The table below lists the band gap and energy above the bulk of 10 sheets that contain sulfur, as calculated with vdW-DF-cx in SIESTA 5.4.2.

| crystal | form | band gap (eV) | energy above the bulk (J/m²) |
|---|---|---|---|
| YBi2SbS6 | 2 layers | 0.796 | 0.34 |
| Sc2Ge2S5 | 2 layers | 1.009 | 0.36 |
| HfS2 | single layer | 1.133 | 0.36 |
| PtSnSe3S | 2 layers | 0.871 | 0.41 |
| SnTeS | 2 layers | 0.000 | 0.42 |
| VSnS4 | 2 layers | 0.000 | 0.42 |
| TiSnS4 | 2 layers | 0.000 | 0.44 |
| WMoS4 | single layer | 1.827 | 0.46 |
| Ge2SeS | 3 layers | 1.110 | 0.60 |
| Zn2In2S5 | single layer | 0.000 | 0.90 |

Averaged over the 4 crystals that contain tin, the band gap is 0.218 eV. For the remaining crystals the mean is 0.979 eV. Within this set of crystals, the band gap gives no reliable indication of the energy above the bulk.